Density and mean nearest-neighbour distance of crystals of space group P6_3/mmc

We calculated the density and mean nearest-neighbour distance of 17 crystals of space group P6_3/mmc with AM05, using SIESTA 5.4.2, and the results are collected in the table. The mean atomic mass is not a calculated result. It follows directly from the formula.

```
crystal,density (g/cm³),mean atomic mass (u),mean nearest-neighbour distance (Å)
Pd,12.2,106.4,2.7273
InNi2,9.6,77.4,2.4947
NaBi3,8.9,162.5,3.4859
TaPbS2,8.8,113.1,2.5771
VMoN2,8.0,43.7,2.0751
NbPbS2,7.0,91.1,2.5786
VPbS2,6.8,80.6,2.4935
InCuO2,6.3,52.6,1.9250
GaCuO2,6.2,41.3,1.8883
ScTe,5.8,86.3,2.8874
ScAgO2,5.6,46.2,2.0814
AlCuO2,5.1,30.6,1.8732
Ba3LiN,3.8,86.6,2.9501
C,3.5,12.0,1.5433
AlN,3.5,20.5,1.9115
NaBeAs,3.2,35.6,2.5009
MgO,2.9,20.2,2.0358
```

If we compare the mean atomic mass with the mean nearest-neighbour distance, we find that the two rise together for the most part. One exception is InCuO2 compared with NaBeAs. Although the mean atomic mass of InCuO2 is higher, at 52.6 u against 35.6 u, its mean nearest-neighbour distance of 1.9250 Å is smaller than the 2.5009 Å of NaBeAs.